For 12 crystals that contain indium, the band gaps were calculated with LAK. The calculations were done in VASP. The table shows the results. The atomic positions and cells were relaxed with PBE beforehand. The calculations did not produce the mean atomic mass. It was worked out from the formula.

| crystal | structure | band gap (eV) | mean atomic mass (u) |
|---|---|---|---|
| In4As3N | R3m | 0.000 | 87.26 |
| In4SbN3 | P3m1 | 0.000 | 77.88 |
| GaIn3Sb2As2 | P-4m2 | 0.000 | 100.94 |
| InAg3O2 | Pmma | 0.000 | 78.40 |
| Sc2In | P6_3/mmc | 0.000 | 68.24 |
| GaInSbAs | P3m1 | 0.273 | 95.31 |
| Sc2Al3InN6 | Amm2 | 1.235 | 30.81 |
| AlInAsP | P3m1 | 1.552 | 61.92 |
| In2O3 | Pbcn | 1.602 | 55.53 |
| AlGa3In2N6 | Cm | 1.700 | 45.82 |
| YAl2Ga4InN8 | Cm | 2.400 | 40.54 |
| La2ScInO6 | P2_1/c | 4.455 | 53.36 |

Most crystals with a higher mean atomic mass show a smaller band gap. This does not have to hold for every pair. The trend does not hold for GaInSbAs and In4SbN3. GaInSbAs has a mean atomic mass of 95.31 u, while In4SbN3 has 77.88 u. However, GaInSbAs has a band gap of 0.273 eV, which is larger than the 0.000 eV of In4SbN3. The tendency also fails for La2ScInO6 and Sc2Al3InN6. La2ScInO6 has a mean atomic mass of 53.36 u, while Sc2Al3InN6 has 30.81 u. So La2ScInO6 has the higher mean atomic mass. Its band gap is larger, though, with 4.455 eV against 1.235 eV for Sc2Al3InN6. I split the table into two groups. The 3 crystals that contain antimony have a mean band gap of 0.091 eV. For the rest, the mean is 1.438 eV.